Computed mean nearest-neighbour distance and surface energy for films that contain sulfur

Below are MACE-MPA-0 values of mean nearest-neighbour distance and surface energy for 11 films that contain sulfur, all calculated with MACE 0.3.16.

| crystal | crystal structure | film | mean nearest-neighbour distance (Å) | surface energy (J/m²) |
|---|---|---|---|---|
| In2CS(11-20) | R3m | 7.7 Å | 2.2506 | 0.57 |
| La2SO6(001) | C2/c | 4.0 Å | 1.8337 | 0.78 |
| MgS(110) | rock salt | 14.6 Å | 2.5396 | 0.81 |
| SmS(001) | rock salt | 5.7 Å | 2.8408 | 0.49 |
| MgZn3Cd2S6(10-10) | P31m | 5.9 Å | 2.3530 | 0.35 |
| GaCuS2(11-20) | P3m1 | 7.6 Å | 2.2533 | 0.27 |
| CuAsS(010) | Pnma | 5.7 Å | 2.2432 | 0.34 |
| ZnHgS2(11-20) | R3m | 4.0 Å | 2.3503 | 0.17 |
| Co2GeSeS2(001) | P2_1 | 16.6 Å | 2.2684 | 0.70 |
| Hf3As2S3(10-10) | P-62m | 6.2 Å | 2.4476 | 1.54 |
| SrS3(010) | Aea2 | 4.0 Å | 2.3153 | 0.30 |

Values of surface energy range from 0.17 J/m² for ZnHgS2(11-20) to 1.54 J/m² for Hf3As2S3(10-10). Within these crystals, the surface energy gives little guide to the mean nearest-neighbour distance.